For this table I ran CP2K with LDA on 14 crystals that contain selenium and took their mean nearest-neighbour distance and density of states near the Fermi level from the output.

```
crystal             mean nearest-neighbour distance (Å)  DOS within 0.2 eV of the Fermi level (states/eV per atom)
Hg4SnTe4Se (R3m)                                 2.9352                                                        0.4
InSe (zinc blende)                               2.7720                                                        0.6
ZnPbSe2 (R-3m)                                   2.7394                                                        0.1
Ga4Te3Se3 (C2/m)                                 2.6150                                                        0.3
MnSe (rock salt)                                 2.5998                                                        0.5
VSe (rock salt)                                  2.5709                                                        1.7
VAsSe4 (P-6m2)                                   2.5481                                                        0.5
Zn4Se3S (P4/mmm)                                 2.5342                                                        0.3
MgSe2 (P6_3/mmc)                                 2.4990                                                        0.1
GaSe (I4/mmm)                                    2.4869                                                        0.2
Zn2SeS (Amm2)                                    2.4343                                                        0.2
CuSe2 (Pnnm)                                     2.4117                                                        0.5
MnHSe2 (Cmcm)                                    2.1027                                                        0.5
HgSe3N (C2/m)                                    2.0407                                                        0.4
```

Hg4SnTe4Se comes out on top in mean nearest-neighbour distance at 2.9352 Å, while HgSe3N sits at the bottom with 2.0407 Å. I can't find any clear relation between density of states near the Fermi level and mean nearest-neighbour distance in this table.